The ionisation energy, electron affinity and band gap in this table were calculated for 10 films that contain iodine with PBE. The calculations were run in VASP.

```json
[
  {"crystal": "CsRb2I3(110)", "crystal structure": "–", "film": "10 Å, Rb at the surface", "ionisation energy (eV)": 5.060, "electron affinity (eV)": 2.1, "band gap (eV)": 2.992},
  {"crystal": "KIO4(001)", "crystal structure": "I4_1/a", "film": "13.0 Å", "ionisation energy (eV)": 7.829, "electron affinity (eV)": 5.4, "band gap (eV)": 2.423},
  {"crystal": "NaCaLaI6(11-20)", "crystal structure": "P312", "film": "7.9 Å", "ionisation energy (eV)": 6.350, "electron affinity (eV)": 3.9, "band gap (eV)": 2.481},
  {"crystal": "CsI(110)", "crystal structure": "rock salt", "film": "11.1 Å", "ionisation energy (eV)": 5.154, "electron affinity (eV)": 1.7, "band gap (eV)": 3.462},
  {"crystal": "KTlI2(110)", "crystal structure": "P4/mmm", "film": "15.3 Å", "ionisation energy (eV)": 5.254, "electron affinity (eV)": 2.8, "band gap (eV)": 2.462},
  {"crystal": "Li2HIO(001)", "crystal structure": "Pnma", "film": "9.9 Å", "ionisation energy (eV)": 5.749, "electron affinity (eV)": 2.0, "band gap (eV)": 3.730},
  {"crystal": "CsRbI2(11-20)", "crystal structure": "R-3m", "film": "10.8 Å", "ionisation energy (eV)": 5.216, "electron affinity (eV)": 1.8, "band gap (eV)": 3.422},
  {"crystal": "K4I2O(100)", "crystal structure": "I4/mmm", "film": "13.4 Å", "ionisation energy (eV)": 2.886, "electron affinity (eV)": 1.8, "band gap (eV)": 1.050},
  {"crystal": "Na5I2Cl3(100)", "crystal structure": "C2/m", "film": "12.3 Å", "ionisation energy (eV)": 6.666, "electron affinity (eV)": 3.0, "band gap (eV)": 3.696},
  {"crystal": "Cs2SnI6(111)", "crystal structure": "Fm-3m", "film": "13.9 Å", "ionisation energy (eV)": 5.719, "electron affinity (eV)": 5.2, "band gap (eV)": 0.491}
]
```

Of all entries, K4I2O(100) has the lowest ionisation energy at 2.886 eV, and KIO4(001) the highest at 7.829 eV. Where the electron affinity is larger, the ionisation energy is mostly higher as well. For CsRb2I3(110) (electron affinity 2.1 eV, ionisation energy 5.060 eV) and CsRbI2(11-20) (electron affinity 1.8 eV, ionisation energy 5.216 eV), the tendency fails: the larger electron affinity belongs to CsRb2I3(110), yet its ionisation energy is lower. The tendency is broken again by KTlI2(110) and Li2HIO(001). With 2.8 eV, the electron affinity of KTlI2(110) is larger than the 2.0 eV of Li2HIO(001), whereas its ionisation energy is lower, at 5.254 eV compared with 5.749 eV.